Calculated minimum direct gap and density of crystals of space group P2_1/m

For 14 crystals of space group P2_1/m, the table shows the minimum direct gap and density. These were obtained from vdW-DF-cx calculations in SIESTA.

| crystal | minimum direct gap (eV) | density (g/cm³) |
|---|---|---|
| TiS3 | 0.29 | 3.302 |
| ZrHfSe4 | 0.64 | 7.074 |
| Na2NiO2 | 0.84 | 3.680 |
| ZrHfS4 | 0.93 | 5.599 |
| Sb4SeS5 | 0.95 | 5.016 |
| Bi4SeS5 | 0.97 | 7.148 |
| Ge2SeS | 1.07 | 4.760 |
| TaVO5 | 1.71 | 5.730 |
| ZnSnO2 | 1.79 | 5.862 |
| MgSnO2 | 2.35 | 4.447 |
| MoO3 | 2.47 | 4.709 |
| Y2O3 | 2.72 | 5.514 |
| K2HBrO | 3.83 | 2.553 |
| ZrHfO4 | 4.21 | 8.296 |

Knowing the density of a crystal here says little about its minimum direct gap. Consider ZrHfO4 8.296 g/cm³, ZrHfS4 5.599 g/cm³, ZrHfSe4 7.074 g/cm³. Only one element changes, going down its group. The density shows no steady trend.